We calculated the density, band gap and mean nearest-neighbour distance of 11 crystals of space group I-42m with PBEsol, using GPAW 26.7.0, and list them in the following table. The mean atomic mass is taken from the formulas. It is not an output of the calculations.

```json
[
  {"crystal": "LiGa2CuS4", "density (g/cm³)": 3.671, "band gap (eV)": 1.121, "mean atomic mass (u)": 42.27, "mean nearest-neighbour distance (Å)": 2.2977},
  {"crystal": "ZrZnAg2Se4", "density (g/cm³)": 5.613, "band gap (eV)": 0.890, "mean atomic mass (u)": 86.03, "mean nearest-neighbour distance (Å)": 2.5025},
  {"crystal": "Zn2InCuSe4", "density (g/cm³)": 5.588, "band gap (eV)": 0.274, "mean atomic mass (u)": 78.13, "mean nearest-neighbour distance (Å)": 2.4326},
  {"crystal": "SiGe5Sn2", "density (g/cm³)": 5.178, "band gap (eV)": 0.000, "mean atomic mass (u)": 78.58, "mean nearest-neighbour distance (Å)": 2.4909},
  {"crystal": "ZnCu2GeSe4", "density (g/cm³)": 5.609, "band gap (eV)": 0.000, "mean atomic mass (u)": 72.62, "mean nearest-neighbour distance (Å)": 2.3914},
  {"crystal": "VCu3Se4", "density (g/cm³)": 5.694, "band gap (eV)": 0.000, "mean atomic mass (u)": 69.68, "mean nearest-neighbour distance (Å)": 2.3394},
  {"crystal": "In2CdGeSb4", "density (g/cm³)": 5.759, "band gap (eV)": 0.000, "mean atomic mass (u)": 112.72, "mean nearest-neighbour distance (Å)": 2.7105},
  {"crystal": "Si5Sn3", "density (g/cm³)": 5.274, "band gap (eV)": 0.000, "mean atomic mass (u)": 62.07, "mean nearest-neighbour distance (Å)": 2.5879},
  {"crystal": "ZnAu2GeS4", "density (g/cm³)": 6.555, "band gap (eV)": 0.000, "mean atomic mass (u)": 82.52, "mean nearest-neighbour distance (Å)": 2.3328},
  {"crystal": "In4BiP3", "density (g/cm³)": 5.664, "band gap (eV)": 0.000, "mean atomic mass (u)": 95.15, "mean nearest-neighbour distance (Å)": 2.5881},
  {"crystal": "KScNb2O6", "density (g/cm³)": 5.105, "band gap (eV)": 0.000, "mean atomic mass (u)": 36.59, "mean nearest-neighbour distance (Å)": 2.0947}
]
```

Crystals with a higher mean atomic mass tend to have a larger mean nearest-neighbour distance as well. The trend does not hold for ZnAu2GeS4 and Si5Sn3, among others: ZnAu2GeS4 has the higher mean atomic mass of the two (82.52 u against 62.07 u) but a smaller mean nearest-neighbour distance (2.3328 Å against 2.5879 Å).